The table lists the density, formation energy and mean nearest-neighbour distance of 13 crystals of two elements, calculated with optB88-vdW in CP2K 2026.2.

| crystal | density (g/cm³) | formation energy (eV/atom) | mean nearest-neighbour distance (Å) |
|---|---|---|---|
| ZnPt3 (Cu3Au type) | 17.7 | −0.311 | 2.7866 |
| Nb3W4 (Cm) | 14.3 | −0.059 | 2.7555 |
| TaGe2 (P6_222) | 10.7 | −0.091 | 2.7001 |
| PtI2 (P2_1/c) | 7.4 | −0.397 | 2.6705 |
| RhRu (P-3m1) | 12.0 | −0.010 | 2.6559 |
| TaW3 (Ama2) | 18.1 | 0.046 | 2.6326 |
| Sr2N (R-3m) | 3.6 | −0.739 | 2.6046 |
| Al2Ru (Pnma) | 6.0 | −0.592 | 2.5769 |
| HgCl (I4/mmm) | 7.0 | −0.697 | 2.5221 |
| Si3Ge7 (Cm) | 4.3 | 0.017 | 2.4370 |
| HfCl4 (C2/c) | 4.1 | −2.154 | 2.3794 |
| WS3 (P-42_1m) | 3.7 | −0.424 | 2.1842 |
| SiS2 (Ibam) | 2.1 | −0.779 | 2.1487 |

Of all entries, TaW3 has the highest formation energy (0.046 eV/atom) and HfCl4 the lowest formation energy (−2.154 eV/atom). Density and formation energy mostly rise together: a higher density usually means a higher formation energy. Not all crystals follow this. ZnPt3 has a higher density than Si3Ge7 (17.7 g/cm³ against 4.3 g/cm³) but a lower formation energy (−0.311 eV/atom against 0.017 eV/atom).